## Crystals that contain niobium: Young's modulus and minimum optical phonon frequency

This table covers 11 crystals that contain niobium. It shows the Young's modulus and minimum optical phonon frequency of each. The values were computed with PBEsol, using the unnamed plane-wave code.

| crystal | structure | Young's modulus (GPa) | min. optical phonon at Γ (cm⁻¹) |
|---|---|---|---|
| NbAsO4 | P-1 | 89 | 69 |
| Nb8Ru | I4/mmm | 160 | 117 |
| Nb2PbC | P6_3/mmc | 206 | 51 |
| TaNbMo2 | Cmmm | 218 | 93 |
| NbNi3 | P6_3/mmc | 267 | 116 |
| Nb4WMo5 | P4/mmm | 271 | 52 |
| NbMoSi | P-62m | 310 | 126 |
| NbPtRh2 | P4/mmm | 390 | 123 |
| NbO | Pm-3m | 403 | 164 |
| Zr2NbC2N | P-3m1 | 457 | 145 |
| TaNbVN3 | Amm2 | 586 | 167 |

Of all crystals here, TaNbVN3 has the highest minimum optical phonon frequency. Its value is 167 cm⁻¹. The lowest minimum optical phonon frequency is that of Nb2PbC, at 51 cm⁻¹. Crystals with a higher Young's modulus mostly have a higher minimum optical phonon frequency as well. This is a tendency, not a strict rule.

Compare Nb4WMo5 with Nb8Ru. The Young's modulus is higher for Nb4WMo5, at 271 GPa against 160 GPa. The minimum optical phonon frequency of Nb4WMo5, 52 cm⁻¹, is nevertheless lower than that of Nb8Ru, 117 cm⁻¹. Nb2PbC and NbAsO4 likewise go against the tendency. The Young's modulus of Nb2PbC (206 GPa) is higher than that of NbAsO4 (89 GPa). Even so, the minimum optical phonon frequency of Nb2PbC (51 cm⁻¹) is lower than that of NbAsO4 (69 cm⁻¹). NbNi3 has a Young's modulus of 267 GPa, and Nb4WMo5 one of 271 GPa. These are nearly equal. The minimum optical phonon frequency is 116 cm⁻¹ for NbNi3 but 52 cm⁻¹ for Nb4WMo5.